**Calculated mean nearest-neighbour distance and surface energy for films that contain indium**

Below are 14 films that contain indium. Their mean nearest-neighbour distance and surface energy come from calculations with PET-OMat-S, run in UPET.

```
crystal           crystal structure    film  mean nearest-neighbour distance (Å)  surface energy (J/m²)
Y2In(10-10)                P6_3/mmc  18.5 Å                                 3.18                   1.01
InSb(010)                      Pmmn   6.0 Å                                 3.05                   0.20
GaIn2Sb3(100)                 I-4m2   6.9 Å                                 2.79                   0.39
AgInTe2(100)                P-42_1m  14.7 Å                                 2.74                  −0.07
In3SbAs2(100)                 I-4m2   6.6 Å                                 2.72                   0.42
Al4InSb5(11-20)                 R3m   8.8 Å                                 2.70                   0.48
Al2GaInSb4(010)                  Cm   4.4 Å                                 2.67                   0.39
In3As2P(010)                   Imm2  19.2 Å                                 2.61                   0.45
V2In(100)                    I4/mmm   6.3 Å                                 2.56                   1.97
Ga2InP3(11-20)                 P3m1   3.9 Å                                 2.35                   0.50
ScInN2(11-20)                  R-3m   6.5 Å                                 2.13                   1.81
ScInO3(001)                    C2/m   6.6 Å                                 2.12                   0.66
In2WO6(001)                P4_2/mnm  19.3 Å                                 2.00                   1.16
AlGaIn2N4(11-20)               P3m1   6.7 Å                                 1.94                   1.27
```

For most crystals here, the mean nearest-neighbour distance and the surface energy change in opposite directions. A larger mean nearest-neighbour distance usually comes with a lower surface energy. Y2In(10-10) and Al2GaInSb4(010) go against this tendency. Y2In(10-10) has the larger mean nearest-neighbour distance of the two (3.18 Å and 2.67 Å), but its surface energy of 1.01 J/m² is higher than that of Al2GaInSb4(010), which is 0.39 J/m².

It helps to look at a subset. Among the crystals, 5 contain antimony. Their mean surface energy is 0.38 J/m², against 0.97 J/m² for the remaining ones. V2In(100) has the highest surface energy in the table, 1.97 J/m². At the other end, AgInTe2(100) has the lowest surface energy, −0.07 J/m². The mean nearest-neighbour distance alone does not fix the surface energy. ScInN2(11-20) and ScInO3(001) have a similar mean nearest-neighbour distance, 2.13 Å and 2.12 Å, and still a clearly different surface energy, 1.81 J/m² and 0.66 J/m².